# Calculated density and mean nearest-neighbour distance of crystals that contain zirconium

We calculated the density and mean nearest-neighbour distance of 19 crystals that contain zirconium with PET-OMat-S+D3(BJ) in UPET and give the results in the table. The column for mean atomic mass is taken from the formula alone.

| crystal | mean atomic mass (u) | density (g/cm³) | mean nearest-neighbour distance (Å) |
|---|---|---|---|
| ZrTiO4 (I4_1md) | 33.8 | 4.8 | 1.9763 |
| ZrO2 (C2/m) | 41.1 | 4.6 | 2.0084 |
| ZrNCl (R-3m) | 46.9 | 4.5 | 2.3340 |
| Zr3N4 (Fd-3m) | 47.1 | 5.8 | 2.1253 |
| SrZrTiPbO6 (F-43m) | 53.0 | 6.7 | 2.1533 |
| ZrSn2S6 (C2/m) | 57.9 | 4.3 | 2.5671 |
| Zr2HfS6 (P-3m1) | 61.5 | 5.6 | 2.5373 |
| BaZr2PbO6 (Pmm2) | 62.3 | 7.0 | 2.1930 |
| ZrHf3O8 (P-42m) | 62.9 | 9.4 | 2.0598 |
| ZrTi2Pb3O9 (Pmm2) | 63.5 | 7.8 | 2.0324 |
| ZrSnSeS3 (P3m1) | 64.2 | 4.7 | 2.5917 |
| Zr2Se3S3 (Pm) | 64.4 | 4.9 | 2.4146 |
| ZrPtS4 (P3m1) | 69.1 | 5.7 | 2.4721 |
| ZrHf3SeS7 (Cm) | 77.5 | 5.9 | 2.5488 |
| ZrSe2 (Pca2_1) | 83.1 | 6.1 | 2.6448 |
| Zr2HfSe6 (C2/m) | 92.8 | 6.3 | 2.6752 |
| Zr2HfSe6 (R-3) | 92.8 | 6.3 | 2.6718 |
| ZrGeTe (P4/nmm) | 97.2 | 7.7 | 2.8359 |
| ZrHf2Se6 (C2/m) | 102.4 | 7.0 | 2.6692 |

As a tendency, the crystals with the higher mean atomic masses are also those with the larger mean nearest-neighbour distances, with some exceptions. One case against the tendency: ZrTi2Pb3O9 has a mean atomic mass of 63.5 u and ZrNCl one of 46.9 u, but the mean nearest-neighbour distance of ZrTi2Pb3O9 (2.0324 Å) is smaller than that of ZrNCl (2.3340 Å).

The mean nearest-neighbour distance ranges from 1.9763 Å for ZrTiO4 up to 2.8359 Å for ZrGeTe. A similar mean atomic mass does not mean a similar mean nearest-neighbour distance: ZrTi2Pb3O9 and ZrSnSeS3 have mean atomic masses of 63.5 u and 64.2 u but mean nearest-neighbour distances of 2.0324 Å and 2.5917 Å.